# Computed maximum zone-centre phonon frequency without LO shift, elastic constant C11 and elastic constant C33 across crystals that contain tungsten

For 10 crystals that contain tungsten, the table gives maximum zone-centre phonon frequency without LO shift, elastic constant C11 and elastic constant C33. The values come from PET-OMat-S calculations that I run in UPET.

| crystal | structure | max. phonon at Γ, no LO shift (cm⁻¹) | C11 (GPa) | C33 (GPa) |
|---|---|---|---|---|
| W3Mo5N8 | P3m1 | 624.5 | 608 | 731 |
| MgWN2 | P6_3/mmc | 763.4 | 592 | 498 |
| HfTi3WC5 | R3m | 700.8 | 499 | 473 |
| Hf2WMo2C5 | R-3m | 669.4 | 491 | 457 |
| CoWGe | P-62m | 308.7 | 344 | 324 |
| Hf3Al2W3C4 | P3m1 | 613.1 | 333 | 303 |
| WSiGe | I4mm | 349.4 | 328 | 410 |
| W2SiC | R-3m | 642.6 | 289 | 348 |
| CoWAs | P4/nmm | 326.3 | 208 | 354 |
| Ag4WO4 | I4/mmm | 749.9 | 141 | 112 |

As a rule, though not a strict one, a crystal with a higher elastic constant C33 also has a higher elastic constant C11. Compare CoWAs with Hf3Al2W3C4. The elastic constant C33 is 354 GPa for CoWAs and 303 GPa for Hf3Al2W3C4. The elastic constant C11 is 208 GPa and 333 GPa. So CoWAs has the higher elastic constant C33 and yet the lower elastic constant C11. Of all the crystals here, W3Mo5N8 comes out with the highest elastic constant C33 (731 GPa), while Ag4WO4 has the lowest (112 GPa).